## Table of electronic permittivity and effective electron mass for crystals of four elements

Using VASP with PBEsol, we calculated the electronic permittivity and effective electron mass of 15 crystals of four elements. Here are the numbers.

```
crystal              electronic relative permittivity  electron mass (mₑ)
AlCdPS (R3m)                                    7.226               0.169
MgZnCd2S4 (Pm)                                  5.553               0.170
AlGaIn2O6 (R3)                                  4.432               0.224
NaAg2PS4 (I-42m)                                6.175               0.236
ZnCd2Br4F2 (I4/mmm)                             3.287               0.261
Mg4GeSnO8 (P2/m)                                3.549               0.310
Na2SnAs2S6 (P-3)                                7.229               0.374
YScInN3 (Imm2)                                  9.543               0.383
K3Ta2NbO9 (P4/mmm)                              5.855               0.396
CdPb2Te2Se (P3m1)                               9.240               0.431
GaBiSO6 (P312)                                  5.200               0.710
Na2MoSnO6 (R-3)                                 5.434               0.778
Sc2AlB3N6 (P31m)                                6.729               1.217
LaScAl2O6 (Imm2)                                4.622               1.595
Y2VAsO8 (I-4m2)                                 3.970               2.132
```

- The effective electron mass is largest for Y2VAsO8 (2.132 mₑ) and smallest for AlCdPS (0.169 mₑ).
- Comparing the electronic permittivity with the effective electron mass across the table shows no clear pattern.
- If we take only the 3 crystals that contain scandium, the mean effective electron mass is 1.065 mₑ. For the rest it is 0.516 mₑ.